Gap between filled and empty levels and maximum atomic spin moment of point defects in crystals that contain sulfur

Calculations with r2SCAN in the unnamed code were carried out for 7 point defects in crystals that contain sulfur. The table lists the resulting gap between filled and empty levels and maximum atomic spin moment. Structural relaxation had been done separately, with r2SCAN+rVV10.

```
crystal	crystal structure	defect	gap between filled and empty levels (eV)	max. spin moment of an atom (μB)
HfS2	CdI2 type	Au-doped, cell of 27 atoms	0.396	0.228
Sb2S3	Pnma	V-doped, cell of 40 atoms	0.561	1.865
SnS2	P6_3mc	Mn-doped, cell of 54 atoms	1.238	3.219
SiS2	Ibam	Bi-doped, cell of 48 atoms	0.387	0.273
CrSBr	Pmmn	Cr vacancy, cell of 35 atoms	0.167	2.775
PdGeS3	C2/m	Bi-doped, cell of 30 atoms	0.261	0.256
ZrS2	CdI2 type	W-doped, cell of 27 atoms	0.000	1.109
```

The maximum atomic spin moment did not follow the gap between filled and empty levels in any evident way. Mn-doped SnS2 came out with the largest gap between filled and empty levels, 1.238 eV. At the other end, W-doped ZrS2 gave 0.000 eV.